Listed below are distance to the site's neighbours and change in volume per atom of 9 point defects in crystals that contain arsenic. All values were calculated with PBE using the unnamed plane-wave code.

```
crystal    crystal structure                      defect  mean distance to neighbours (Å)  change in volume (%)
K2GeAs2                 Ibam  Se-doped, cell of 30 atoms                           2.7092                  0.25
Al3In2As5                 C2  Sn-doped, cell of 30 atoms                           2.7038                  2.74
AlIn5As6                  Cm  Sn-doped, cell of 24 atoms                           2.6843                  1.13
Ta2AsP                  Imm2                      25% Hf                           2.6288                  3.29
AlIn2AsP2               P3m1  Ge-doped, cell of 24 atoms                           2.6153                 −0.05
In5As2P3                  Cm                      25% Si                           2.6078                 −0.46
Nb6AsP5                   C2   W-doped, cell of 60 atoms                           2.5243                 −0.40
SrCu4As2                R-3m                     12.5% S                           2.4347                 −0.64
BaZnCuAs2              I-4m2                      20% Ni                           2.3480                 −1.00
```

Change in volume per atom ranges from −1.00 % for BaZnCuAs2 with 20% Ni to 3.29 % for Ta2AsP with 25% Hf. Where the distance to the site's neighbours is larger, the change in volume per atom is mostly larger too. The tendency fails for Se-doped K2GeAs2 and Ta2AsP with 25% Hf: distance to the site's neighbours 2.7092 Å against 2.6288 Å, change in volume per atom 0.25 % against 3.29 %. The crystal with the larger distance to the site's neighbours, Se-doped K2GeAs2, has the smaller change in volume per atom. With distance to the site's neighbours 2.7092 Å for Se-doped K2GeAs2 and 2.7038 Å for Sn-doped Al3In2As5, the two are close, yet their changes in volume per atom differ clearly: 0.25 % against 2.74 %.